Bismuth-doped crystals that contain sulfur: calculated distance to the site's neighbours and substitution energy

Using the unnamed code at the r2SCAN+D3(BJ) level, we calculated the distance to the site's neighbours and substitution energy of 11 bismuth-doped crystals that contain sulfur. The results are tabulated below.

```
crystal	crystal structure	defect	mean distance to neighbours (Å)	substitution energy (eV)
SiS2	P2_1/c	Bi-doped, cell of 36 atoms	2.585	2.86
WMoSeS3	P3m1	Bi-doped, cell of 24 atoms	2.624	6.00
Ga3Se2S	P3m1	Bi-doped, cell of 36 atoms	2.645	2.68
Cu2ZnSnS4	I-4	Bi-doped, cell of 32 atoms	2.648	2.65
MoS2	R3m	Bi-doped, cell of 36 atoms	2.664	5.99
Nb2Sn2SeS7	P3m1	Bi-doped, cell of 36 atoms	2.781	2.98
WSeS	P-6m2	Bi-doped, cell of 24 atoms	2.859	2.64
HfS3	P2_1/m	Bi-doped, cell of 32 atoms	2.925	4.53
TaS2	R-3m	Bi-doped, cell of 24 atoms	2.946	2.60
Sb2S3	C2/m	Bi-doped, cell of 30 atoms	2.985	1.60
Hf2TeSeS2	P3m1	Bi-doped, cell of 24 atoms	3.053	1.56
```

The substitution energy ranges from 1.56 eV for Bi-doped Hf2TeSeS2 to 6.00 eV for Bi-doped WMoSeS3. There is a broad tendency for a larger distance to the site's neighbours to go with a lower substitution energy. The tendency does not hold for Bi-doped HfS3 and Bi-doped Cu2ZnSnS4. The distance to the site's neighbours is 2.925 Å for Bi-doped HfS3 and 2.648 Å for Bi-doped Cu2ZnSnS4, while the substitution energy is 4.53 eV and 2.65 eV respectively, so the substitution energy of Bi-doped HfS3 is higher. Defect energies are given for neutral defects, with atoms exchanged with the pure elements.